### Mean nearest-neighbour distance and density of crystals that contain silicon

Listed below are 13 crystals that contain silicon together with their mean nearest-neighbour distance and density. The values come from MACE-MPA-0 calculations performed in MACE 0.3.16. The mean atomic mass column follows from the formula of each crystal and is included for reference.

```
crystal      structure  mean nearest-neighbour distance (Å)  density (g/cm³)  mean atomic mass (u)
ZrSiO4            P321                               1.7717             2.44                    31
SiC                 Cm                               1.7657             3.08                    20
Si9Ge5            Imm2                               2.3937             3.42                    44
MgAg2SiS4           P1                               2.2819             3.70                    50
Si3GeC2           P2_1                               1.9991             3.74                    30
NiSi       zinc blende                               2.2324             4.21                    43
LaMn2Si2        I4/mmm                               2.5495             5.83                    61
HfSi2GeO8        I-4m2                               1.7031             5.88                    36
CoIrSi4           R-3m                               2.3361             7.05                    61
NiPdSi2           Pmm2                               2.3914             7.13                    55
Nb3Si       Cu3Au type                               2.8605             7.70                    77
HfSi              Pnma                               2.5603            10.08                   103
IrSi             P2_13                               2.4767            13.86                   110
```

Among the crystals listed, Nb3Si has the largest mean nearest-neighbour distance, at 2.8605 Å, while HfSi2GeO8 has the smallest, at 1.7031 Å. There is a general tendency for the mean nearest-neighbour distance to increase along with the mean atomic mass, with some departures from it. The trend does not hold for HfSi2GeO8 and Si3GeC2. Although the mean atomic mass of HfSi2GeO8 is higher (36 u compared with 30 u), its mean nearest-neighbour distance of 1.7031 Å is smaller than the 1.9991 Å of Si3GeC2.